Results for crystals that contain thallium: volume per atom and density

The table below lists the volume per atom and density of 18 crystals that contain thallium, as calculated with PET-OMAD-S in UPET 0.3.1. While the other values are calculated, the mean atomic mass is simply obtained from the chemical formula.

| crystal | structure | volume per atom (Å³) | density (g/cm³) | mean atomic mass (u) |
|---|---|---|---|---|
| AlTlO2 | Fd-3m | 16.05 | 6.813 | 65.8 |
| VTlO3 | Pbcm | 16.29 | 6.185 | 60.7 |
| TlH | rock salt | 17.31 | 9.851 | 102.7 |
| Li2TlCd | F-43m | 19.12 | 7.179 | 82.7 |
| Cs2InTlF6 | Fm-3m | 20.91 | 5.550 | 69.9 |
| GaTlTeSe | P4mm | 24.82 | 8.040 | 120.2 |
| Tl2SnAs2S6 | P-3 | 24.92 | 5.268 | 79.1 |
| YTlS2 | P6_3/mmc | 24.98 | 5.940 | 89.4 |
| Ga2Tl2TeSeS2 | Pma2 | 25.46 | 6.675 | 102.4 |
| Sr2InTlCd4 | R-3m | 25.72 | 7.619 | 118.0 |
| CsMg2TlCl6 | P-6m2 | 26.17 | 3.799 | 59.9 |
| MgTl3 | P6_3/mmc | 26.48 | 9.993 | 159.4 |
| TlHg | CsCl type | 26.52 | 12.678 | 202.5 |
| Ga2Tl2Te2SeS | Pm | 27.13 | 6.995 | 114.3 |
| Tl4Pt | Im-3m | 27.86 | 12.070 | 202.5 |
| TlPbBr3 | Pnma | 32.15 | 6.729 | 130.3 |
| TlI | rock salt | 40.57 | 6.779 | 165.6 |
| Cs2TlAuI6 | P4/mmm | 41.56 | 5.708 | 142.9 |

- As a broad tendency, the crystals with a larger volume per atom are also the ones with a higher mean atomic mass, though not in every case.
- The comparison between CsMg2TlCl6 and TlH departs from this pattern, since CsMg2TlCl6 has the larger volume per atom, 26.17 Å³ against 17.31 Å³, while its mean atomic mass is lower, 59.9 u against 102.7 u.
- The comparison of CsMg2TlCl6 with MgTl3 shows that nearly equal volume per atom (26.17 Å³ against 26.48 Å³) can come with a clearly different mean atomic mass (59.9 u against 159.4 u).
- Looking at the volume per atom column, Cs2TlAuI6 stands at the top with 41.56 Å³, whereas AlTlO2, at 16.05 Å³, has the smallest volume per atom of the table.

The calculations say nothing about whether each of these crystals can be made, and a number of them exist only on paper.